## Films that contain selenium: electron affinity, surface energy, ionisation energy and minimum direct gap

This table lists 8 films that contain selenium. For each one it gives the electron affinity, surface energy, ionisation energy and minimum direct gap. All values were calculated with LDA in VASP 6.6.1.

| crystal | crystal structure | film | electron affinity (eV) | surface energy (J/m²) | ionisation energy (eV) | minimum direct gap (eV) |
|---|---|---|---|---|---|---|
| Hg2TeSe(11-20) | P3m1 | 4.4 Å | 4.0 | 0.198 | 5.43 | 1.5 |
| Bi2Se3(100) | Pnma | 11.6 Å | 4.5 | 0.230 | 5.41 | 1.0 |
| CdHgTeSe(11-20) | P3m1 | 4.4 Å | 3.9 | 0.247 | 5.66 | 1.7 |
| GaTlSe2(100) | I4/mcm | 7.8 Å | 5.1 | 0.272 | 5.89 | 0.9 |
| Cd2TeSe(11-20) | P3m1 | 8.8 Å | 4.3 | 0.316 | 5.74 | 1.5 |
| TlSe(101) | I4/mcm | 5.2 Å | 4.1 | 0.351 | 4.75 | 0.8 |
| Sb4Te5Se(110) | C2/m | 14.2 Å | 4.8 | 0.447 | 4.90 | 0.2 |
| PbSe(110) | rock salt | 17.4 Å | 4.2 | 0.513 | 4.79 | 0.5 |

Now compare the surface energy with the minimum direct gap. A higher surface energy mostly comes with a smaller minimum direct gap. Here's an exception. The surface energy of CdHgTeSe(11-20), 0.247 J/m², is higher than the 0.198 J/m² of Hg2TeSe(11-20). Even so, the minimum direct gap of CdHgTeSe(11-20) is larger: 1.7 eV, where Hg2TeSe(11-20) has 1.5 eV. Which crystal has the highest surface energy? That's PbSe(110), at 0.513 J/m². The lowest belongs to Hg2TeSe(11-20), at 0.198 J/m².